**Table of Fermi velocity, degree of spin polarisation near the Fermi level and maximum atomic spin moment for crystals that contain cobalt**

The calculations covered 10 crystals that contain cobalt. They were done in VASP 6.6.1 with PBE. The table records the Fermi velocity, degree of spin polarisation near the Fermi level and maximum atomic spin moment for each. Before these calculations, the structures were relaxed with PBEsol.

```
crystal	mean Fermi velocity (×10⁵ m/s)	degree of spin polarisation (%)	max. spin moment of an atom (μB)
Al2CoRh (C2/m)	3.73	10.1	0.7
Al2CoAg (P4mm)	4.74	10.5	0.8
CoRu (R-3m)	4.12	12.7	1.0
Co2NiCu (P3m1)	3.54	57.3	1.6
Co2AuSn (P-6m2)	2.51	60.5	1.2
CoCu2 (I4/mmm)	3.61	61.0	1.6
CoNiPt (Imm2)	3.24	61.1	1.8
CoPt (P4/mmm)	3.92	62.5	1.8
FeCo (Cmmm)	3.69	63.1	2.6
CoNiCu (I4mm)	3.22	64.5	1.6
```

Maximum atomic spin moment and degree of spin polarisation near the Fermi level tended to rise together. A larger maximum atomic spin moment usually came with a higher degree of spin polarisation near the Fermi level. An exception appeared with CoNiPt. Its maximum atomic spin moment of 1.8 μB exceeded the 1.6 μB of CoNiCu. Its degree of spin polarisation near the Fermi level of 61.1 % was nonetheless lower than that of CoNiCu, which was 64.5 %. FeCo had the largest maximum atomic spin moment in the table, 2.6 μB. Al2CoRh had the smallest, 0.7 μB.